### Point defects in crystals that contain titanium, computed distance to the site's neighbours and density of states near the Fermi level

Below are distance to the site's neighbours and density of states near the Fermi level of 13 point defects in crystals that contain titanium. The values come from PBEsol calculations run in Quantum ESPRESSO.

| crystal | crystal structure | defect | mean distance to neighbours (Å) | DOS within 0.4 eV of the Fermi level (states/eV per atom) |
|---|---|---|---|---|
| Ti3InC | Pm-3m | 16.7% Ta | 2.156 | 0.749 |
| Ti3N2 | R-3c | 25% C | 2.104 | 0.576 |
| TiTaSi2 | Immm | Hf-doped, cell of 32 atoms | 2.846 | 0.494 |
| LiTiO2 | R-3m | 25% Bi | 2.282 | 0.477 |
| TiSi | Pnma | 6.25% Sb | 2.682 | 0.420 |
| Ti6CN5 | P2/m | 20% P | 2.349 | 0.417 |
| TiN | I4/mmm | Cl-doped, −1% biaxial strain in the (001) plane, cell of 32 atoms | 2.326 | 0.380 |
| ZrTiSi2 | Pmc2_1 | 25% Hf | 2.692 | 0.367 |
| Ti2CN | R-3m | 25% P | 2.284 | 0.340 |
| Zr2HfTi2N5 | R-3m | 20% C | 2.160 | 0.323 |
| Sr2TiNbO6 | I4/m | 25% Y | 2.747 | 0.308 |
| Ti2Ta2NbC5 | R3m | 20% B | 2.254 | 0.303 |
| TiTa7Al2C6 | P3m1 | 5.56% N | 2.190 | 0.284 |

In this set, distance to the site's neighbours does not follow density of states near the Fermi level in any clear way.